Using PBEsol+SOC in VASP 6.6.1, we computed the maximum atomic spin moment and density of states near the Fermi level of 19 crystals that contain nickel. The table summarizes these results. The crystal structures were relaxed beforehand with PBEsol. We list the mean atomic mass for reference. It derives from the formula, not from the calculations.

```
crystal               max. spin moment of an atom (μB)  mean atomic mass (u)  DOS within 0.2 eV of the Fermi level (states/eV per atom)
Co2NiSn (P4/mmm)                                  1.00                    74                                                      1.316
NiAu (R-3m)                                       0.41                   128                                                      1.297
Co2NiIr (P4/mmm)                                  1.49                    92                                                      1.280
AlCoNiIr (Pmmm)                                   1.03                    84                                                      1.233
CoNi2 (P-3m1)                                     1.67                    59                                                      1.200
InNi3 (P6_3/mmc)                                  0.16                    73                                                      1.149
CoNi (P4/mmm)                                     1.65                    59                                                      1.147
Fe2Ni2Pd5Si (P4/mmm)                              2.93                    79                                                      1.075
Fe2Ni3Pd3 (Pm)                                    2.75                    76                                                      1.048
CoNi (WC type)                                    1.66                    59                                                      1.019
Co2NiRh (Pmm2)                                    1.76                    70                                                      1.016
Co6NiPd (Pmm2)                                    1.68                    65                                                      0.966
FeNiSb (P-62m)                                    2.14                    79                                                      0.913
Mn4Co3Ni (P4/mmm)                                 3.14                    57                                                      0.865
MnNi (CsCl type)                                  3.41                    57                                                      0.764
SrVNiAs2 (I-4m2)                                  1.09                    69                                                      0.494
MnGaNi2 (I4/mmm)                                  3.20                    61                                                      0.476
MnAlNiIr (Pmmm)                                   3.39                    83                                                      0.463
MnAlNiRh (Pmmm)                                   3.47                    61                                                      0.394
```

We observe an inverse trend between the maximum atomic spin moment and the density of states near the Fermi level. Exceptions may occur. An exception appears for Fe2Ni2Pd5Si and SrVNiAs2. Their maximum atomic spin moments are 2.93 μB and 1.09 μB, so the maximum atomic spin moment of Fe2Ni2Pd5Si is larger. Their densities of states near the Fermi level are 1.075 states/eV per atom and 0.494 states/eV per atom, so the density of states near the Fermi level of Fe2Ni2Pd5Si is higher.

Consider Mn4Co3Ni and MnGaNi2. Their maximum atomic spin moments are close (3.14 μB and 3.20 μB). Their densities of states near the Fermi level are clearly different (0.865 states/eV per atom and 0.476 states/eV per atom). For the 5 crystals that contain manganese, the density of states near the Fermi level averages 0.592 states/eV per atom. For the others, it averages 1.082 states/eV per atom. At 1.316 states/eV per atom, Co2NiSn shows the highest density of states near the Fermi level of the set. MnAlNiRh shows the lowest, with 0.394 states/eV per atom.